The table lists the work function, density of states near the Fermi level and net spin moment per atom of 6 films that contain iron, calculated with vdW-DF in SIESTA. The geometries were taken from a prior relaxation with PBEsol.

| crystal | crystal structure | film | work function (eV) | DOS within 0.2 eV of the Fermi level (states/eV per atom) | net moment per atom (μB) |
|---|---|---|---|---|---|
| FeRu(0001) | – | 8 Å, Fe at the surface | 4.229 | 1.35 | 1.165 |
| CrFe2(10-10) | P-3m1 | 13.7 Å | 4.203 | 1.02 | 1.248 |
| Fe2PdPt(110) | Pmmm | 4.3 Å | 4.854 | 0.83 | 1.710 |
| Fe3Co2Ni(110) | P4/mmm | 8.0 Å | 4.585 | 0.70 | 2.070 |
| Fe3Ni(111) | Cu3Au type | 6.0 Å | 4.766 | 1.10 | 2.168 |
| Fe3Pd(111) | Cu3Au type | 6.4 Å | 4.632 | 1.28 | 2.179 |

FeRu(0001) has the highest density of states near the Fermi level in the table, 1.35 states/eV per atom. The lowest is that of Fe3Co2Ni(110), 0.70 states/eV per atom. The data show no systematic dependence of density of states near the Fermi level on work function. FeRu(0001) (work function 4.229 eV) and CrFe2(10-10) (work function 4.203 eV) are nearly equal in work function but not in density of states near the Fermi level, which is 1.35 states/eV per atom for FeRu(0001) and 1.02 states/eV per atom for CrFe2(10-10).